# Computed Young's modulus, elastic constant C11 and density across crystals that contain tellurium

For 21 crystals that contain tellurium, the Young's modulus, elastic constant C11 and density were calculated with PET-MAD-S 1.6, using UPET, and the results are collected in the table.

```
crystal      structure  Young's modulus (GPa)  C11 (GPa)  density (g/cm³)
YTe          rock salt                   46.3     147.66            6.171
KScTe2            R-3m                   54.0      58.18            4.339
GeSnTeSe           R3m                   44.8      68.70            5.801
CdSnTeSe        P4/mmm                   66.2      94.55            6.569
AlInTe2           R-3m                   55.1      76.92            5.762
GaCuTeSe          P3m1                   63.2      95.18            5.715
Zn2Hg4Te3S3       P3m1                   41.2      65.54            6.928
Zn2Cd3HgTe6       P3m1                   36.4      58.69            6.018
CsLaTe2           R-3m                   36.3      43.34            5.037
Mg3Zn3Te5Se       P3m1                   46.1      65.59            4.546
NaLaTeSe           R3m                   49.8      69.84            4.897
Hg5TeSe4         I-4m2                   34.3      67.47            7.772
Hg4TeSe2S         P3m1                   36.2      62.54            7.687
K5AgTe3          P-62m                    7.9      24.65            2.890
Mg3CdTe4         P-43m                   31.2      44.34            4.240
Hg5Te2Se2S         R3m                   34.7      63.67            7.686
Mg3TeS2           P31m                   47.1      75.13            2.824
ZnHgTeS            R3m                   51.2      81.89            6.499
NiTe2             Pa-3                   88.5     124.93            7.923
CdHgTeS            R3m                   40.2      68.88            6.471
MgZn5Te5S         P3m1                   56.8      78.00            5.089
```

- Of all crystals in the table, YTe has the highest elastic constant C11, at 147.66 GPa, and K5AgTe3 the lowest, at 24.65 GPa.
- Crystals with a higher elastic constant C11 tend to have a higher Young's modulus as well.
- Compare CdHgTeS with KScTe2: although CdHgTeS has the higher elastic constant C11, 68.88 GPa as opposed to 58.18 GPa, its Young's modulus (40.2 GPa) is lower than that of KScTe2 (54.0 GPa).
- Likewise, the elastic constant C11 of YTe is higher than that of AlInTe2, with 147.66 GPa against 76.92 GPa, while the Young's modulus of YTe is lower, at 46.3 GPa against 55.1 GPa.